This table gives the effective hole mass and effective electron mass of 8 crystals of three elements, as obtained from GLLB-SC calculations carried out in GPAW. The crystal structures used here had been relaxed beforehand with PBEsol.

```
crystal	structure	hole mass (mₑ)	electron mass (mₑ)
IClO	R-3	1.322	0.786
TlBiCl4	Cmmm	0.680	0.620
CsCu2Br3	Cmcm	1.405	0.385
CsPbBr3	cubic perovskite	0.179	0.237
MgZnSe2	P3m1	0.422	0.165
MgZn5Te6	P3m1	0.290	0.116
Zn3CdTe4	P-43m	0.214	0.101
ZnCdTe2	P3m1	0.242	0.099
```

In most cases, a larger effective electron mass goes together with a larger effective hole mass. A comparison of CsPbBr3 with MgZn5Te6 runs against this tendency: CsPbBr3 has a larger effective electron mass (0.237 mₑ against 0.116 mₑ), and yet its effective hole mass, 0.179 mₑ, is smaller than the 0.290 mₑ of MgZn5Te6. Of all entries, IClO shows the largest effective electron mass, at 0.786 mₑ, while ZnCdTe2 shows the smallest effective electron mass, at 0.099 mₑ. The 4 crystals that contain zinc have a mean effective electron mass of 0.120 mₑ, compared with 0.507 mₑ for the remaining crystals.